## Crystals that contain oxygen: effective electron mass, effective hole mass and band gap

The table lists effective electron mass, effective hole mass and band gap for 6 crystals that contain oxygen, calculated with PBE in CP2K 2026.2. All structures had been relaxed with r2SCAN+rVV10 before these calculations. Unlike the other quantities, the mean atomic mass requires no calculation beyond the formula.

| crystal | structure | mean atomic mass (u) | electron mass (mₑ) | hole mass (mₑ) | band gap (eV) |
|---|---|---|---|---|---|
| MgCd2Pb3O6 | Imm2 | 81 | 0.3 | 1.0 | 0.3 |
| MgCdPb2O4 | I4mm | 77 | 0.3 | 1.1 | 0.3 |
| CrClO | Pmmn | 34 | 1.4 | 1.0 | 0.8 |
| Mg5CdPb6O12 | I4mm | 70 | 0.3 | 1.1 | 1.2 |
| TaPb2BiO6 | Pmm2 | 90 | 0.5 | 1.3 | 1.3 |
| Ca2TaBiO6 | Pmm2 | 57 | 2.0 | 1.1 | 1.4 |

For the 3 entries that contain cadmium, the mean effective electron mass is 0.3 mₑ, compared with 1.3 mₑ for all other entries. A larger band gap mostly goes with a larger effective electron mass in this set. The tendency does not hold in every case. Compare Mg5CdPb6O12 and CrClO: the former has the larger band gap (1.2 eV against 0.8 eV), but its effective electron mass is smaller (0.3 mₑ against 1.4 mₑ). The calculations say nothing about whether all of these crystals can be prepared. Some are purely hypothetical.